We calculated the lattice parameter a and band gap of 12 crystals of space group R3c with LDA in Quantum ESPRESSO 7.5 and give the results in the table.

| crystal | a (Å) | band gap (eV) |
|---|---|---|
| AlInO3 | 5.100 | 2.628 |
| LiTaO3 | 5.076 | 3.780 |
| GaBiO3 | 5.460 | 3.011 |
| ScGaO3 | 5.122 | 4.167 |
| NaTaO3 | 5.436 | 2.856 |
| TiRuO3 | 4.728 | 0.271 |
| MgTiO3 | 5.020 | 3.457 |
| TiIrO3 | 4.815 | 0.000 |
| MgHfO3 | 5.212 | 5.325 |
| MgSiO3 | 4.800 | 5.873 |
| GaInO3 | 5.210 | 1.969 |
| NaBiO3 | 5.621 | 0.638 |

No crystal here has a lattice parameter a above that of NaBiO3, which is 5.621 Å, and none has one below that of TiRuO3, which is 4.728 Å. Knowing the band gap of a crystal in this set says little about its lattice parameter a. Taking only the 3 crystals that contain titanium, the mean lattice parameter a comes to 4.854 Å, against 5.226 Å for the remaining ones.